### Crystals of space group I-4, with band gaps

Listed: band gaps of 8 crystals of space group I-4, computed with HSE06@PBE in GPAW 26.7.0. Structures were relaxed beforehand with PBE, not with the method used here. The mean atomic mass column is fixed by composition and is not a result of the calculations.

```
crystal,mean atomic mass (u),band gap (eV)
ZnSO4,27,6.45
GaPSe4,69,2.36
HfAg2PbSe4,115,2.22
LuTaSi2O8,45,5.37
LiSiBO4,16,8.31
GaAuGeSe4,94,1.25
NaLaZrHfO6,53,5.85
GaInHgTe4,128,1.18
```

Of all entries, LiSiBO4 has the largest band gap (8.31 eV) and GaInHgTe4 the smallest (1.18 eV). A higher mean atomic mass mostly goes with a smaller band gap here. The trend is not followed by HfAg2PbSe4 and GaAuGeSe4. The mean atomic mass of HfAg2PbSe4 is higher (115 u, against 94 u for GaAuGeSe4), while the band gap of HfAg2PbSe4, at 2.22 eV, is larger than the 1.25 eV of GaAuGeSe4. Averaged over the 4 crystals that contain oxygen, the band gap is 6.50 eV. Over the remaining crystals it is 1.75 eV.